For 6 elemental crystals, the volume per atom and density were calculated with MS2. The calculations were performed with GPAW, and the results are collected in the table.

```
crystal,structure,volume per atom (Å³),density (g/cm³)
C,P6_3/mmc,5.6,3.6
Ru,hcp,13.3,12.6
Os,hcp,13.7,23.0
As,R-3m,21.0,5.9
Sn,I4_1/amd,26.5,7.4
I,Fmmm,40.4,5.2
```

A systematic dependence of the density on the volume per atom cannot be identified from these data. Densities follow from the mean atomic mass and the volume per atom: the mass in u is divided by the volume in Å³, and the result is multiplied by 1.6605 to convert it to g/cm³. Of the crystals listed, I has the largest volume per atom (40.4 Å³) and C the smallest volume per atom (5.6 Å³).